# Table of change in volume per atom, maximum gap near the Fermi level and substitution energy for point defects in crystals that contain aluminium

The table lists 15 point defects in crystals that contain aluminium with their change in volume per atom, maximum gap near the Fermi level and substitution energy. Every value comes from my r2SCAN calculations in the unnamed code.

| crystal | crystal structure | defect | change in volume (%) | max. gap near the Fermi level (eV) | substitution energy (eV) |
|---|---|---|---|---|---|
| AlGaBi2O6 | R3 | Ti-doped, cell of 40 atoms | -1.832 | 2.2 | -3.2 |
| Al5In2As4P3 | R3m | S-doped, cell of 42 atoms | -0.099 | 1.4 | 0.6 |
| AlGa2N3 | P6_3mc | Si-doped, cell of 36 atoms | 0.019 | 2.6 | 0.9 |
| AlIn5As2P4 | Cm | N-doped, cell of 36 atoms | -2.915 | 0.6 | 1.1 |
| AlGaIn2O6 | P-6m2 | Sn-doped, cell of 30 atoms | 1.182 | 2.3 | 1.6 |
| GaAlP2 | R3m | Cd-doped, cell of 28 atoms | 1.262 | 0.9 | 1.6 |
| AlAgTe2 | I-42d | Hg-doped, cell of 32 atoms | 0.988 | 1.5 | 1.7 |
| ScZnAlO4 | R3m | In-doped, −3% biaxial strain in the (0001) plane, cell of 28 atoms | 2.397 | 3.0 | 2.3 |
| Al6As3P2N | P31m | Sn-doped, cell of 36 atoms | 1.869 | 0.8 | 2.7 |
| AlAgS2 | P3m1 | Sn-doped, cell of 36 atoms | 2.449 | 1.4 | 2.8 |
| MgAlInO4 | R3m | Si-doped, cell of 28 atoms | 1.179 | 3.1 | 3.1 |
| Al3GaO6 | R3 | Ge-doped, cell of 40 atoms | 1.122 | 3.6 | 3.5 |
| AlN | zinc blende | Se-doped, cell of 54 atoms | 3.024 | 3.5 | 5.6 |
| Sc2AlInO6 | R3 | Cd-doped, cell of 40 atoms | 3.288 | 3.8 | 7.1 |
| MgAl2O4 | Cmcm | Se-doped, cell of 70 atoms | 3.369 | 4.2 | 8.3 |

Where the change in volume per atom is larger, the substitution energy is mostly higher as well. One case that goes against this is In-doped ScZnAlO4 and Ge-doped Al3GaO6: In-doped ScZnAlO4 has the larger change in volume per atom of the two (2.397 % against 1.122 %), yet its substitution energy of 2.3 eV is lower than the 3.5 eV of Ge-doped Al3GaO6.

S-doped Al5In2As4P3 and N-doped AlIn5As2P4 likewise do not fit. Although the change in volume per atom of S-doped Al5In2As4P3 is larger (-0.099 % versus -2.915 %), S-doped Al5In2As4P3 has a substitution energy of 0.6 eV, which is lower than the 1.1 eV I got for N-doped AlIn5As2P4. I get the largest change in volume per atom for Se-doped MgAl2O4 (3.369 %) and the smallest change in volume per atom for N-doped AlIn5As2P4 (-2.915 %). For the defect energies, atoms are exchanged with the pure elements, and the defects carry no charge.